The following table summarises the electron–phonon coupling constant and Debye temperature obtained so far for 9 crystals that contain niobium. Every value comes from a calculation with PBEsol, run in the unnamed plane-wave code.

```
crystal    structure  electron–phonon coupling λ  elastic Debye temperature (K)
HfNb3CN3       Pm-3m                       1.781                          623.6
HfNb2CN2       P-3m1                       1.634                          616.7
TiTaNbC3        Imm2                       0.554                          726.5
NbMo2CN2        P3m1                       0.544                          754.6
ZrHfNb2N4      P-6m2                       0.453                          626.3
NbAlMoC        P-6m2                       0.350                          591.1
NbNi3       P6_3/mmc                       0.276                          480.4
Nb2W3         I4/mmm                       0.245                          350.2
Zr2NbSi2      P4/mbm                       0.166                          532.6
```

There is a general tendency for the Debye temperature to be higher where the electron–phonon coupling constant is larger, even if not every crystal follows it. This tendency does not hold everywhere. HfNb3CN3 has a larger electron–phonon coupling constant than NbMo2CN2 (1.781 against 0.544), yet its Debye temperature of 623.6 K is lower than the 754.6 K of NbMo2CN2. Likewise, HfNb2CN2 does not follow the pattern when set beside ZrHfNb2N4. Its electron–phonon coupling constant is larger (1.634 compared with 0.453), while its Debye temperature is lower (616.7 K compared with 626.3 K). On average, the electron–phonon coupling constant is 1.289 among the 3 crystals that contain hafnium, compared with 0.356 among the rest of the table.